# Computed density of states near the Fermi level, degree of spin polarisation near the Fermi level and net spin moment per atom for crystals that contain ruthenium

The following table contains the density of states near the Fermi level, degree of spin polarisation near the Fermi level and net spin moment per atom of 9 crystals that contain ruthenium. These values were obtained by calculation with rev-vdW-DF2, run in VASP. Before these calculations, the structures had been relaxed using PBEsol. The column of mean atomic mass followed from the formula alone and was not part of the calculated results.

```
crystal    structure  DOS within 0.2 eV of the Fermi level (states/eV per atom)  mean atomic mass (u)  degree of spin polarisation (%)  net moment per atom (μB)
Cr3RuAs4        P2/m                                                        0.6                 69.59                             7.28                       0.9
BaSrRu2O6       Imm2                                                        0.5                 52.31                             9.65                       0.3
CoRuSi2         P2_1                                                        0.6                 54.04                            10.58                       0.2
La2AlRuO6     P4/mmm                                                        0.3                 50.19                            10.69                       0.0
CoNiPtRu        Pmmm                                                        1.7                103.44                            11.85                       0.6
AlCoCuRu        P4mm                                                        1.2                 62.63                            35.43                       0.4
Co8PdRu         P2/m                                                        1.3                 67.90                            39.46                       1.3
NbCoAgRu        Pmmm                                                        0.7                 90.19                            62.33                       0.2
Sr2ZrRuO6       I4/m                                                        0.3                 46.35                            92.74                       0.2
```

Of the crystals in the table, Sr2ZrRuO6 had the highest degree of spin polarisation near the Fermi level, at 92.74 %, and Cr3RuAs4 the lowest, at 7.28 %. Within this table, the degree of spin polarisation near the Fermi level showed no consistent dependence on the density of states near the Fermi level.